## Films that contain sulfur: electron affinity and band gap

This table gathers calculated electron affinity and band gap for 7 films that contain sulfur. The calculations were done in CP2K with LDA. The calculations start from structures that had already been relaxed with r2SCAN.

| crystal | crystal structure | film | electron affinity (eV) | band gap (eV) |
|---|---|---|---|---|
| CdAg2SiS4(100) | I-42m | 13.8 Å | 5.43 | 0.71 |
| In3BiS6(010) | P2_1/m | 5.8 Å | 5.09 | 0.53 |
| Zn2CdSeS2(100) | I-4m2 | 9.9 Å | 4.27 | 1.57 |
| Zn2Cd2HgS5(11-20) | R3m | 4.0 Å | 3.98 | 2.12 |
| Zn2CdS3(110) | Cmc2_1 | 5.8 Å | 3.95 | 2.21 |
| MgCdS2(11-20) | P3m1 | 4.1 Å | 3.79 | 2.79 |
| LaSO(110) | Cmce | 8.0 Å | 2.05 | 1.79 |

Crystals with a larger electron affinity mostly have a smaller band gap. The tendency does not hold everywhere. Compare Zn2CdS3(110) and LaSO(110): the electron affinity is 3.95 eV for Zn2CdS3(110) and 2.05 eV for LaSO(110), while the band gap is 2.21 eV for Zn2CdS3(110) and 1.79 eV for LaSO(110), so the band gap of Zn2CdS3(110) is larger. The largest band gap belongs to MgCdS2(11-20) (2.79 eV). The smallest band gap belongs to In3BiS6(010) (0.53 eV).